### Change in volume per atom and maximum gap near the Fermi level across point defects in crystals that contain aluminium

The table collects PBE results from VASP for the change in volume per atom and maximum gap near the Fermi level of 10 point defects in crystals that contain aluminium.

```
crystal     crystal structure                      defect  change in volume (%)  max. gap near the Fermi level (eV)
Al2HgS4                spinel                      25% Co                  -3.4                                 0.6
Al5Sb2As3                  C2  Se-doped, cell of 30 atoms                  -1.3                                 1.3
Al3As2P                    Cm  Mg-doped, cell of 36 atoms                   0.9                                 1.5
MgAl2O4                   R3m   N-doped, cell of 28 atoms                   1.0                                 3.2
Al5GaAs6                 Pmm2                      10% Mg                   1.3                                 1.2
La2YAlO6                  R-3                     16.7% N                   1.8                                 2.7
Al6Sb2As3P                 Cm  Sn-doped, cell of 24 atoms                   2.2                                 0.4
Al2Ga2GeO8               C2/m  In-doped, cell of 26 atoms                   3.5                                 2.6
Sc3AlN4                I4/mmm   S-doped, cell of 32 atoms                   4.4                                 0.5
Al2SiO5                  Pnma  Cd-doped, cell of 32 atoms                   5.7                                 4.2
```

The maximum gap near the Fermi level and the change in volume per atom show no clear relation in this table. For the 4 crystals that contain oxygen, we find a mean change in volume per atom of 3.0 %. The remaining crystals average 0.7 %.